# Crystals of space group I4/mmm: maximum zone-centre phonon frequency without LO shift, formation energy and mean nearest-neighbour distance

Listed: maximum zone-centre phonon frequency without LO shift, formation energy and mean nearest-neighbour distance of 8 crystals of space group I4/mmm, computed with r2SCAN in the unnamed plane-wave code.

```
crystal   max. phonon at Γ, no LO shift (cm⁻¹)  formation energy (eV/atom)  mean nearest-neighbour distance (Å)
AlAu2                                   191.03                     -0.3098                               2.7349
Y2BiO2                                  537.28                     -2.9552                               2.4911
CaCu2P2                                 373.51                     -0.6517                               2.4815
Pb4Bi2O                                 101.62                     -0.2582                               2.7760
Ca2In2O5                                946.19                     -1.9287                               2.2052
SrCd4                                   145.17                     -0.2747                               2.9837
Sc3In2N5                                630.89                     -1.2427                               2.2491
Tl4Bi3Sb                                 76.32                      0.0361                               3.3871
```

The maximum zone-centre phonon frequency without LO shift ranges from 76.32 cm⁻¹ for Tl4Bi3Sb to 946.19 cm⁻¹ for Ca2In2O5. A higher maximum zone-centre phonon frequency without LO shift mostly goes with a smaller mean nearest-neighbour distance here. Compare Y2BiO2 (maximum zone-centre phonon frequency without LO shift 537.28 cm⁻¹, mean nearest-neighbour distance 2.4911 Å) with CaCu2P2 (maximum zone-centre phonon frequency without LO shift 373.51 cm⁻¹, mean nearest-neighbour distance 2.4815 Å). Y2BiO2 has the higher maximum zone-centre phonon frequency without LO shift, yet the larger mean nearest-neighbour distance.